### Table of mean nearest-neighbour distance and minimum direct gap for crystals of space group Pmc2_1

This table holds mean nearest-neighbour distance and minimum direct gap for 8 crystals of space group Pmc2_1. The values come from PBEsol calculations in VASP. Mean atomic mass comes from the formula, not from the calculations.

| crystal | mean nearest-neighbour distance (Å) | minimum direct gap (eV) | mean atomic mass (u) |
|---|---|---|---|
| ZnCdGeO4 | 1.98 | 0.959 | 44.9 |
| HfSnO4 | 1.98 | 2.710 | 60.2 |
| KHS | 1.95 | 3.038 | 24.1 |
| ScAlN2 | 1.94 | 2.236 | 25.0 |
| AlSbN2 | 1.91 | 0.981 | 44.2 |
| NaHS | 1.84 | 3.034 | 18.7 |
| NbGaO4 | 1.83 | 2.079 | 37.8 |
| LiHS | 1.73 | 3.314 | 13.3 |

- Where the mean atomic mass is higher, the minimum direct gap is mostly smaller.
- One exception: HfSnO4 has a higher mean atomic mass than AlSbN2 (60.2 u against 44.2 u), while its minimum direct gap is larger (2.710 eV against 0.981 eV).
- The minimum direct gap averages 3.129 eV over the 3 crystals that contain sulfur and 1.793 eV over all others.